### Calculated band gaps of crystals that contain arsenic

Listed here are 6 crystals that contain arsenic together with their band gaps. The calculations used PBEsol as implemented in GPAW 26.7.0. Geometries come from a prior relaxation with PBE. The mean atomic mass is not a calculated result. It follows from the formula.

```
crystal,band gap (eV),mean atomic mass (u)
Al2GaInAs2P2 (P3m1),0.690,56.29
RbLaAl2As2 (Pm),0.246,71.36
Ga4In4As3P5 (Cm),0.202,69.86
Ga2SbAs (P-4m2),0.000,84.03
Na4PdPtAs4 (C2/m),0.000,69.31
CoNiSi2As2 (R3m),0.000,53.94
```

The mean atomic mass and the band gap of these crystals vary independently, as far as the table shows.